### Crystals of space group R3m: calculated maximum zone-centre phonon frequency without LO shift, bulk modulus and volume per atom

The values in the table below are the maximum zone-centre phonon frequency without LO shift, bulk modulus and volume per atom of 6 crystals of space group R3m, calculated with PBE+D3(BJ) using VASP.

| crystal | max. phonon at Γ, no LO shift (cm⁻¹) | bulk modulus (GPa) | volume per atom (Å³) |
|---|---|---|---|
| MoAsF | 435.2 | 56.3 | 16.0 |
| BiPTe2Se | 262.6 | 43.2 | 27.0 |
| GaSe | 303.0 | 31.4 | 24.4 |
| Mg2AsCl | 331.2 | 30.0 | 25.5 |
| Al2PBr | 482.4 | 26.3 | 25.6 |
| In2TeSe | 207.9 | 25.2 | 32.1 |

No crystal in the table has a volume per atom above that of In2TeSe, which is 32.1 Å³, or below that of MoAsF, which is 16.0 Å³. The bulk modulus tends to move opposite to the volume per atom, in the sense that crystals whose volume per atom is larger mostly have a lower bulk modulus. Not every pair fits, though. BiPTe2Se has a volume per atom of 27.0 Å³ and Mg2AsCl one of 25.5 Å³, so BiPTe2Se is the one with the larger volume per atom, and still its bulk modulus of 43.2 GPa is higher than the 30.0 GPa of Mg2AsCl. Among the crystals that contain selenium, of which there are 3, the mean volume per atom comes to 27.8 Å³. The other crystals have a mean of 22.4 Å³.